**Calculated electron affinity, minimum direct gap and ionisation energy of films with (100) faces**

The table lists the electron affinity, minimum direct gap and ionisation energy of 8 films with (100) faces, calculated with PBEsol+D3(BJ) in GPAW 26.7.0. Before the properties were calculated, each structure had been relaxed at the r2SCAN level.

| crystal | crystal structure | film | electron affinity (eV) | minimum direct gap (eV) | ionisation energy (eV) |
|---|---|---|---|---|---|
| GeO2(100) | rutile | 11.1 Å | 6.175 | 2.0 | 8.15 |
| Ga2AsN(100) | Pmn2_1 | 7.1 Å | 4.010 | 1.4 | 5.28 |
| Ge2Sn(100) | C2/m | 6.3 Å, H-capped | 3.647 | 0.9 | 4.50 |
| B2Te5(100) | I4/m | 11.5 Å | 4.258 | 0.6 | 4.80 |
| Ga5As4P(100) | Imm2 | 6.0 Å | 4.790 | 0.6 | 5.10 |
| Ga5As3P2(100) | Imm2 | 5.9 Å | 4.912 | 0.6 | 5.22 |
| Al3As2P(100) | I-4m2 | 6.0 Å | 5.005 | 0.5 | 5.32 |
| Si5C(100) | I-4m2 | 5.4 Å, H-capped | 3.851 | 0.3 | 4.12 |

Among these crystals, the ionisation energy reached its maximum of 8.15 eV for GeO2(100) and its minimum of 4.12 eV for Si5C(100). The electron affinity tended to be larger where the ionisation energy was higher, with some exceptions. An exception was Ga2AsN(100), whose ionisation energy of 5.28 eV exceeded the 5.10 eV of Ga5As4P(100), while its electron affinity of 4.010 eV was smaller than the 4.790 eV of Ga5As4P(100).